Calculations with TPSS in VASP give the formation energy and mean nearest-neighbour distance for the 14 crystals that contain cobalt in the table below. The mean atomic mass is fixed by the composition, so it is given here without any calculation.

| crystal | structure | mean atomic mass (u) | formation energy (eV/atom) | mean nearest-neighbour distance (Å) |
|---|---|---|---|---|
| CoS | NiAs type | 45.50 | -0.2557 | 2.31 |
| BeAlCo2 | Heusler | 38.47 | -0.4256 | 2.36 |
| CoNiSi2 | P4/mmm | 43.45 | -0.4366 | 2.39 |
| CoRuSi2 | P4/mmm | 54.04 | -0.5791 | 2.44 |
| CoIrSi2 | P4/mmm | 76.83 | -0.4283 | 2.44 |
| MnAlCo2 | Heusler | 49.95 | -0.3962 | 2.44 |
| Mn2CoNi | P4/mmm | 56.88 | -0.0641 | 2.47 |
| MnFeCoPt | P4mm | 91.20 | -0.1359 | 2.51 |
| Mn2CoPt | P4/mmm | 90.97 | -0.2065 | 2.54 |
| HfCo2 | cubic Laves | 98.79 | -0.3680 | 2.54 |
| ZrHfCo4 | F-43m | 84.24 | -0.3434 | 2.54 |
| CoNiIrW | Pmmm | 123.42 | -0.0945 | 2.58 |
| TiCoNiIr | Pmmm | 89.43 | -0.5047 | 2.60 |
| NbCoNiIr | Pmmm | 100.69 | -0.3269 | 2.63 |

The mean nearest-neighbour distance is largest for NbCoNiIr, at 2.63 Å, and smallest for CoS, at 2.31 Å. If we compare two crystals, the one with the larger mean nearest-neighbour distance will in most cases also have the higher mean atomic mass.

One exception: TiCoNiIr has a larger mean nearest-neighbour distance than HfCo2 (2.60 Å against 2.54 Å), while its mean atomic mass is lower (89.43 u against 98.79 u). ZrHfCo4 and MnFeCoPt also go against the tendency. Although ZrHfCo4 has the larger mean nearest-neighbour distance (2.54 Å compared with 2.51 Å), its mean atomic mass (84.24 u) is lower than that of MnFeCoPt (91.20 u).